Given below are mean nearest-neighbour distance and density of 16 crystals of three elements, as calculated with rev-vdW-DF2 using VASP 6.6.1. The mean atomic mass is given by the chemical formula alone and was not calculated.

| crystal | structure | mean atomic mass (u) | mean nearest-neighbour distance (Å) | density (g/cm³) |
|---|---|---|---|---|
| Be2BrCl3 | Cm | 34.0 | 2.06 | 2.466 |
| ScHO2 | Cmc2_1 | 19.5 | 1.54 | 3.059 |
| Sc3AlC | Pm-3m | 34.8 | 2.43 | 3.193 |
| LiAlI4 | P-4m2 | 90.3 | 2.71 | 4.391 |
| MgSnSe2 | P4mm | 75.2 | 2.69 | 4.573 |
| CoSbS3 | C2/m | 55.4 | 2.32 | 4.646 |
| SiPbP2 | P3m1 | 74.3 | 2.36 | 4.712 |
| Zr2Se3S | P-3m1 | 75.2 | 2.64 | 5.091 |
| CdSn3S4 | C2/m | 74.6 | 2.61 | 5.175 |
| RhAsSe3 | C2/m | 82.9 | 2.49 | 6.099 |
| Sb4Te3Se3 | Cm | 110.7 | 2.95 | 6.136 |
| CuBiH4 | Cmmm | 46.1 | 1.78 | 6.733 |
| Tl2SnTe3 | C2/m | 151.7 | 3.00 | 7.090 |
| Sn2PbO3 | P4/nmm | 82.1 | 2.27 | 7.234 |
| Mo4Te7S | Pm | 109.1 | 2.65 | 7.396 |
| PtWSe4 | P2/m | 115.8 | 2.54 | 8.917 |

Where the mean nearest-neighbour distance is larger, the mean atomic mass is usually higher as well. Against this trend, the mean atomic mass of MgSnSe2 (75.2 u) is lower than that of PtWSe4 (115.8 u), even though the mean nearest-neighbour distance of MgSnSe2 (2.69 Å) is larger than that of PtWSe4 (2.54 Å). One more exception concerns Sc3AlC and Sn2PbO3. The mean nearest-neighbour distance is larger for Sc3AlC (2.43 Å) than for Sn2PbO3 (2.27 Å), while the mean atomic mass of Sc3AlC (34.8 u) is lower than that of Sn2PbO3 (82.1 u). Tl2SnTe3 has the largest mean nearest-neighbour distance in the table, at 3.00 Å. ScHO2 has the smallest, at 1.54 Å.